Calculated band gaps of crystals that contain selenium

Listed are 8 crystals that contain selenium with their band gaps, as calculated by rVV10 in VASP 6.6.1. The column of mean atomic mass is derived from the chemical formula alone.

| crystal | structure | mean atomic mass (u) | band gap (eV) |
|---|---|---|---|
| MoSnSeS3 | P3m1 | 64.97 | 0.0 |
| SnPb3Se4 | C2/m | 132.02 | 0.0 |
| Ti2MnSe2S4 | P3m1 | 48.54 | 0.0 |
| PtWSe2S2 | P2/m | 100.16 | 0.0 |
| GaGe2BiSe5 | P3m1 | 90.98 | 0.2 |
| ZrSeS | P1 | 67.42 | 0.5 |
| BiSe2 | C2/m | 122.31 | 0.6 |
| ScGeSnSbSe3S2 | P3m1 | 73.23 | 0.7 |

No consistent tendency linking the band gap to the mean atomic mass is observed in the table.